For 8 films with (010) faces, we collect here the surface energy and minimum direct gap as calculated with LDA using VASP.

| crystal | crystal structure | film | surface energy (J/m²) | minimum direct gap (eV) |
|---|---|---|---|---|
| ZrTiO4(010) | Pc | 9.8 Å | 1.20 | 3.6 |
| Li3Zn2SbO6(010) | C2/m | 9.0 Å | 1.21 | 2.6 |
| MgZnO2(010) | Cm | 8.1 Å | 1.45 | 2.1 |
| ZrO2(010) | P2_1/c | 10.4 Å | 2.77 | 2.1 |
| GaAlAs2(010) | Cm | 7.9 Å | 0.76 | 1.6 |
| Bi3SbTe5Se(010) | Cm | 4.3 Å | 0.39 | 1.0 |
| Bi3SbTe4S2(010) | Cm | 6.3 Å | 0.52 | 0.6 |
| GeSnS2(010) | Cm | 5.8 Å | 0.51 | 0.4 |

There is a general trend for the minimum direct gap to be larger where the surface energy is higher. Still, there are departures from the trend, such as ZrO2(010) and ZrTiO4(010). Here ZrO2(010) has the higher surface energy, at 2.77 J/m² against 1.20 J/m², while its minimum direct gap is smaller, at 2.1 eV against 3.6 eV. At one end of the range sits ZrTiO4(010), with a minimum direct gap of 3.6 eV. At the other end is GeSnS2(010), with 0.4 eV. Splitting the table helps here: the 4 crystals that contain oxygen average 2.6 eV in minimum direct gap, the remaining ones 0.9 eV.